**Overview of point defects in crystals that contain germanium with calculated maximum gap near the Fermi level, maximum atomic spin moment and change in volume per atom**

This table gives calculated values, not measured ones: the maximum gap near the Fermi level, maximum atomic spin moment and change in volume per atom of 14 point defects in crystals that contain germanium, obtained with r2SCAN+rVV10 in the unnamed plane-wave code.

\begin{tabular}{lrrrrr}
\hline
crystal & crystal structure & defect & max. gap near the Fermi level (eV) & max. spin moment of an atom (μB) & change in volume (\%) \\
\hline
GeTe & R3m & 6.25\% Fe & 0.394 & 3.414 & -0.98 \\
GeBi2Te4 & R-3m & W-doped, cell of 28 atoms & 0.386 & 2.107 & -1.63 \\
Ge3N4 & P6\_3/m & 8.33\% Ni & 0.867 & 1.854 & 0.62 \\
GeNi2O4 & spinel & P-doped, cell of 56 atoms & 0.703 & 1.680 & 2.18 \\
CdGeP2 & I-42d & Co-doped, cell of 32 atoms & 0.286 & 0.969 & -1.57 \\
SiGe & zinc blende & Nb-doped, cell of 54 atoms & 0.232 & 0.676 & 0.93 \\
ZnGeAs2 & I-42d & Nb-doped, cell of 40 atoms & 0.597 & 0.643 & 0.73 \\
Mg2GeO4 & spinel & Ag-doped, cell of 56 atoms & 2.318 & 0.446 & 1.48 \\
In2Ge2O7 & Fd-3m & B-doped, cell of 44 atoms & 1.292 & 0.422 & 0.47 \\
Li2GeO3 & Cmc2\_1 & Al-doped, cell of 36 atoms & 3.904 & 0.367 & -0.17 \\
BaSr2MgGe2O8 & P-3m1 & P-doped, cell of 28 atoms & 2.909 & 0.305 & 4.47 \\
CaTiGeO5 & C2/c & Bi-doped, cell of 32 atoms & 1.276 & 0.273 & 2.29 \\
PdGeS3 & C2/m & Bi-doped, cell of 30 atoms & 0.458 & 0.255 & 2.44 \\
GeO2 & P4\_12\_12 & Ag-doped, cell of 24 atoms & 1.807 & 0.204 & 6.45 \\
\hline
\end{tabular}

Where the change in volume per atom is larger, the maximum atomic spin moment is mostly smaller. Counter to this tendency, the maximum atomic spin moment of P-doped GeNi2O4 (1.680 μB) is larger than that of Al-doped Li2GeO3 (0.367 μB), even though the change in volume per atom of P-doped GeNi2O4 is larger (2.18 % vs -0.17 %). Ag-doped GeO2 marks the lower end of the maximum atomic spin moment values with 0.204 μB, and GeTe with 6.25% Fe the upper end with 3.414 μB.